**Results for crystals of space group Imm2: refractive index, volume per atom and minimum direct gap**

For 7 crystals of space group Imm2, the refractive index, volume per atom and minimum direct gap were calculated with PBEsol using VASP, and the results are gathered in the following table.

```
crystal     long-wavelength refractive index  volume per atom (Å³)  minimum direct gap (eV)
Al2Ga2InP5                              3.12                 21.22                      1.3
Zn2BeSe2S                               2.57                 19.45                      2.0
BaSrZr2O6                               2.19                 14.24                      3.6
NaNO2                                   1.51                 13.26                      2.6
As3N5                                   2.66                 11.36                      1.5
LaScAl2O6                               2.15                 10.21                      3.7
LuScAl2O6                               2.09                  9.71                      3.8
```

Of all the crystals listed, Al2Ga2InP5 shows the largest volume per atom (21.22 Å³), while the smallest volume per atom belongs to LuScAl2O6 (9.71 Å³). In most cases, a crystal whose minimum direct gap is larger than that of another has the smaller volume per atom of the two, though some pairs depart from this pattern. An exception can be seen in BaSrZr2O6 compared with As3N5, since BaSrZr2O6 has a larger minimum direct gap (3.6 eV as opposed to 1.5 eV) but a larger volume per atom (14.24 Å³ as opposed to 11.36 Å³).